The table lists distance to the site's neighbours and change in volume per atom for 9 point defects in crystals that contain oxygen, calculated with SevenNet-l3i5+D3(BJ) in SevenNet.

| crystal | crystal structure | defect | mean distance to neighbours (Å) | change in volume (%) |
|---|---|---|---|---|
| Mg4ZnO5 | C2/m | As-doped, cell of 30 atoms | 2.35 | 8.0 |
| SrRu2O6 | P-31m | Cl-doped, cell of 27 atoms | 2.40 | 3.1 |
| MgZnO2 | R-3m | F-doped, cell of 32 atoms | 2.25 | 2.2 |
| HfZn2O4 | spinel | Y-doped, cell of 28 atoms | 2.13 | 2.0 |
| GeSn3O8 | Immm | Sb-doped, cell of 24 atoms | 2.07 | 1.5 |
| Sr2HfTiO6 | I4/m | Sn-doped, cell of 40 atoms | 2.05 | 1.4 |
| LaAlO3 | Cmcm | Mg-doped, cell of 30 atoms | 1.94 | 0.3 |
| Li2ZrTeO6 | R3 | V-doped, cell of 40 atoms | 1.91 | -0.9 |
| NaNO2 | Imm2 | W-doped, cell of 32 atoms | 2.24 | -2.1 |

Cl-doped SrRu2O6 has the largest distance to the site's neighbours (2.40 Å), V-doped Li2ZrTeO6 the smallest (1.91 Å). The distance to the site's neighbours and the change in volume per atom tend to rise together, with some exceptions. The comparison between W-doped NaNO2 and Sn-doped Sr2HfTiO6 breaks the pattern. The distance to the site's neighbours is 2.24 Å for W-doped NaNO2 and 2.05 Å for Sn-doped Sr2HfTiO6, but the change in volume per atom of W-doped NaNO2, -2.1 %, is smaller than the 1.4 % found for Sn-doped Sr2HfTiO6.